Change in volume per atom and distance to the site's neighbours of selected point defects in crystals that contain oxygen

For 8 point defects in crystals that contain oxygen I calculated change in volume per atom and distance to the site's neighbours with PET-OMat-S. The runs were done in UPET 0.3.1, and the results are in the table.

```
crystal,crystal structure,defect,change in volume (%),mean distance to neighbours (Å)
ScTaO4,Pc,6.25% N,-0.1,2.19
TiO2,I4_1/amd,"5% N, +2.4% biaxial strain in the (001) plane",0.4,1.92
V2AlO4,Imma,"Ti-doped, cell of 28 atoms",0.9,2.01
GeSnO4,P-42_1m,12.5% V,-1.3,1.98
HfO2,P2_1/c,"Zr-doped, cell of 24 atoms",0.4,2.17
Na2Cu2TeO6,C2/m,"N-doped, cell of 44 atoms",0.3,1.94
Al2SiO5,P-1,"V-doped, cell of 32 atoms",2.3,1.81
Zn3AlGaO6,R3m,"Si-doped, cell of 44 atoms",-1.4,1.75
```

Knowing the change in volume per atom of a crystal here tells you little about its distance to the site's neighbours. For the 3 entries that contain aluminium, the average distance to the site's neighbours comes to 1.86 Å, and for the remainder to 2.04 Å.